Below are calculated values for 16 films with (110) faces that contain cobalt. The table gives the density of states near the Fermi level, net spin moment per atom and work function, computed with r2SCAN in the unnamed plane-wave code. Relaxation of the structures was done earlier, with PBEsol.

| crystal | crystal structure | film | DOS within 0.2 eV of the Fermi level (states/eV per atom) | net moment per atom (μB) | work function (eV) |
|---|---|---|---|---|---|
| FeCoB(110) | Fmmm | 5.3 Å | 0.562 | 1.2 | 4.152 |
| FeCo2Ni3(110) | P4mm | 6.9 Å | 0.929 | 1.5 | 4.606 |
| FeCo(110) | CsCl type | 7.9 Å | 0.434 | 2.3 | 4.949 |
| CoCuPt2(110) | Pmmm | 6.5 Å | 0.645 | 0.7 | 5.106 |
| MnCoNiSi(110) | – | 8 Å, Ni at the surface | 0.464 | 1.2 | 4.772 |
| MnFe2Co(110) | P4mm | 3.9 Å | 0.689 | 2.8 | 4.467 |
| MnCo2Ni2Pt2W(110) | – | 8 Å, W at the surface | 0.716 | 1.0 | 5.108 |
| CoCu2(110) | C2/m | 4.7 Å | 0.510 | 0.7 | 4.210 |
| Fe2CoNi2(110) | I4/mmm | 7.0 Å | 0.952 | 1.8 | 4.592 |
| Fe2CoNiB2(110) | Fmm2 | 7.1 Å | 0.547 | 1.1 | 4.399 |
| CoNiPd2(110) | Pmm2 | 10.6 Å | 0.902 | 0.9 | 4.907 |
| La2Co3(110) | Cmce | 8.5 Å | 0.831 | 0.4 | 3.008 |
| Fe5Co4Ni(110) | P4/mmm | 7.9 Å | 0.453 | 2.2 | 4.915 |
| CoNiCu(110) | I4mm | 8.7 Å | 0.795 | 0.9 | 4.641 |
| MnCoRhSi(110) | – | 8 Å, Rh at the surface | 0.413 | 1.2 | 4.557 |
| MnCoNiPt(110) | – | 8 Å, Mn at the surface | 0.660 | 1.7 | 4.760 |

At the top of the range in density of states near the Fermi level is Fe2CoNi2(110), with 0.952 states/eV per atom. At the bottom is MnCoRhSi(110), with 0.413 states/eV per atom. The data give no clear trend between the density of states near the Fermi level and the net spin moment per atom.